The table gives calculated values of the shear modulus and bulk modulus for 11 crystals of space group Cm. The calculations were done in UPET with PET-OMat-S+D3(BJ). It should be said that the mean atomic mass is taken from the formula and not from the calculations. Whether all of these crystals can be made is not something these calculations can show. Some of them exist only on paper.

```
crystal	shear modulus (GPa)	bulk modulus (GPa)	mean atomic mass (u)
Cd3HgTe3Se	12	41	125
In8Te2Se3S3	12	26	94
Al8Te2Se3S3	13	27	50
As4P3I3	14	29	77
In8Se5S3	15	28	88
BiSbTeSeS	16	32	114
Ga8Te2Se3S3	16	29	72
InBi2SbSe6	19	37	113
GaIn5As6	26	56	91
Hf2Se3S	27	38	104
Al3Ga2InP6	44	81	43
```

Crystals with a higher shear modulus mostly have a higher bulk modulus as well, although this is a tendency and not a strict rule. Ga8Te2Se3S3 and Cd3HgTe3Se go against this tendency. Ga8Te2Se3S3 has the higher shear modulus of the two (16 GPa against 12 GPa), but its bulk modulus (29 GPa) is lower than that of Cd3HgTe3Se (41 GPa).